The calculated elastic constant C33, bulk modulus and transverse speed of sound of a set of crystals of space group P4/mmm

Here are 9 crystals of space group P4/mmm, each with its elastic constant C33, bulk modulus and transverse speed of sound as calculated using revPBE in SIESTA.

```
crystal   C33 (GPa)  bulk modulus (GPa)  transverse speed of sound (km/s)
ZrHfN2       514.48                 242                              3.76
TiTaC2       627.91                 286                              4.72
ReWO6        622.72                 239                              4.24
Al2NiCu      153.84                 135                              3.27
ZrTiC2       462.81                 222                              5.36
TiWC2        728.75                 308                              4.59
TiNbC2       604.11                 272                              5.71
CrWO6        522.14                 211                              4.64
CsHg4As3      17.41                  23                              0.98
```

Where the bulk modulus is higher, the elastic constant C33 is usually higher as well. One pair that breaks the pattern is ZrHfN2 and ReWO6. Although ZrHfN2 has a higher bulk modulus (242 GPa, compared with 239 GPa for ReWO6), its elastic constant C33 is lower (514.48 GPa, compared with 622.72 GPa). TiWC2 has the highest bulk modulus in the table, 308 GPa, and CsHg4As3 the lowest bulk modulus, 23 GPa.